So what we're looking at is maximum zone-centre phonon frequency without LO shift and shear modulus for 6 crystals of space group F-43m that contain oxygen, all calculated with AM05 in SIESTA.

\begin{tabular}{lrr}
\hline
crystal & max. phonon at Γ, no LO shift (cm⁻¹) & shear modulus (GPa) \\
\hline
SiCO4 & 1288 & 60.44 \\
TiSiO4 & 1062 & 25.61 \\
CsLiWO4 & 990 & 9.02 \\
CsLiMoO4 & 953 & 8.81 \\
CsLiCrO4 & 950 & 7.43 \\
RbIO4 & 780 & 3.10 \\
\hline
\end{tabular}

For shear modulus, the two ends are SiCO4 at 60.44 GPa and RbIO4 at 3.10 GPa. Here the order by shear modulus and the order by maximum zone-centre phonon frequency without LO shift agree completely, without a single exception.

The 3 crystals that contain caesium have a mean shear modulus of 8.42 GPa, and the rest have one of 29.72 GPa. Now follow one series down a group of the periodic table: CsLiCrO4 7.43 GPa, CsLiMoO4 8.81 GPa, CsLiWO4 9.02 GPa. The shear modulus goes up at each step.